**A survey of point defects in crystals that contain platinum by calculated density of states near the Fermi level and distance to the site's neighbours**

Listed below are 9 point defects in crystals that contain platinum, each with its density of states near the Fermi level and distance to the site's neighbours as calculated with HSE12s in the unnamed plane-wave code.

```
crystal	crystal structure	defect	DOS within 0.4 eV of the Fermi level (states/eV per atom)	mean distance to neighbours (Å)
Pt	fcc	Lu-doped, cell of 36 atoms	1.05	2.794
PtMo3	Pm-3n	Au-doped, cell of 32 atoms	0.81	2.786
MgPd2Pt5	I4/mmm	Ag-doped, cell of 32 atoms	0.63	2.804
Al2Pt	antifluorite	Ir-doped, cell of 24 atoms	0.35	2.518
AgPtBi2	P-3m1	Sb-doped, cell of 36 atoms	0.31	2.847
Zr2PtIr3Si4	P-4m2	Hf-doped, cell of 30 atoms	0.27	3.093
Ag3Pt	Cu3Au type	Co-doped, cell of 32 atoms	0.21	2.876
Cu3Pt	Cu3Au type	Au-doped, cell of 32 atoms	0.20	2.658
AlCuPt2	P4/mmm	Au-doped, cell of 32 atoms	0.18	2.761
```

Between Ir-doped Al2Pt and Hf-doped Zr2PtIr3Si4 lies the full spread in distance to the site's neighbours, from 2.518 Å to 3.093 Å. Across these crystals, the distance to the site's neighbours does not follow the density of states near the Fermi level in any evident way.